Calculated effective hole mass and energy above the bulk of single layers

We calculated the effective hole mass and energy above the bulk of 10 single layers with optB88-vdW, running CP2K 2026.2, and the values are set out in the table below.

```
crystal     hole mass (mₑ)  energy above the bulk (J/m²)
GaTe                 1.937                         0.299
HfSe2                0.185                         0.387
W2Se3S               0.455                         0.404
PtSnSe4              0.465                         0.375
HfSeS                0.192                         0.408
GeSb2Te2S2           0.858                         0.700
Sb2S3                0.869                         0.413
CdI2                 0.826                         0.245
Hf2SnS6              0.429                         0.373
WSe2                 0.450                         0.403
```

Across these crystals, the effective hole mass did not follow the energy above the bulk in any recognisable way. The highest energy above the bulk in the table was that of GeSb2Te2S2, 0.700 J/m², and the lowest was that of CdI2, 0.245 J/m².